12 films with (110) faces, each with its density of states near the Fermi level and work function. The numbers come from my PW91 calculations in VASP. All structures had been relaxed with PBEsol first.

```
crystal       crystal structure    film  DOS within 0.2 eV of the Fermi level (states/eV per atom)  work function (eV)
TiSiGe(110)                F222   8.4 Å                                                      0.565                 4.0
MgTi(110)             CsCl type   7.1 Å                                                      1.722                 4.2
BaGe2(110)             I4_1/amd  10.0 Å                                                      0.408                 3.2
WSiGe(110)                 I4mm   9.2 Å                                                      0.566                 4.4
ScAg(110)             CsCl type   4.8 Å                                                      1.270                 3.6
Ni2SiGe(110)               Pmm2   9.0 Å                                                      0.291                 4.7
TiMnGa2(110)               Pmmm   8.8 Å                                                      0.897                 4.4
CoSi2(110)             fluorite   5.6 Å                                                      0.477                 4.9
ZrHfN2(110)              P4/mmm   9.0 Å                                                      0.416                 2.1
TiCuRu2(110)             P4/mmm   6.5 Å                                                      1.145                 4.8
ZrHfC2(110)              P4/mmm   7.0 Å                                                      0.176                 3.8
RuO2(110)              I4_1/amd   6.7 Å                                                      0.902                 4.8
```

Of all entries, MgTi(110) has the highest density of states near the Fermi level (1.722 states/eV per atom) and ZrHfC2(110) the lowest (0.176 states/eV per atom). There is no obvious link between the work function and the density of states near the Fermi level in these data. The 4 crystals that contain titanium have a mean density of states near the Fermi level of 1.082 states/eV per atom. The others average 0.563 states/eV per atom.